Computed elastic constant C33 and Young's modulus for crystals that contain scandium

This brief covers 10 crystals that contain scandium. Their elastic constant C33 and Young's modulus, as listed in the table, were calculated with SevenNet-0 in SevenNet.

```
crystal     structure  C33 (GPa)  Young's modulus (GPa)
La3ScIn4         I4mm       63.4                     29
Sc4CdPb         P-6m2       93.0                     29
ScMn2AlAs        I4mm      128.3                     59
ScCuSe2          R-3m      188.0                     25
Sc2O3             R-3      193.1                    187
ScTiAlBiO6         R3      193.3                    128
Ba2ScTaO6      P4/mmm      216.6                    216
ScGaCuC2        P-4m2      239.6                    107
YSc2N3          P-3m1      327.6                    261
Sc2Al3GaN6       P4mm      371.7                    356
```

Of all entries, the Young's modulus is highest for Sc2Al3GaN6, at 356 GPa, and lowest for ScCuSe2, at 25 GPa. In general, the Young's modulus is higher where the elastic constant C33 is higher, although the trend is not strict. ScGaCuC2 and Sc2O3 run against this tendency. The elastic constant C33 of ScGaCuC2 is higher (239.6 GPa against 193.1 GPa), yet its Young's modulus is lower (107 GPa against 187 GPa).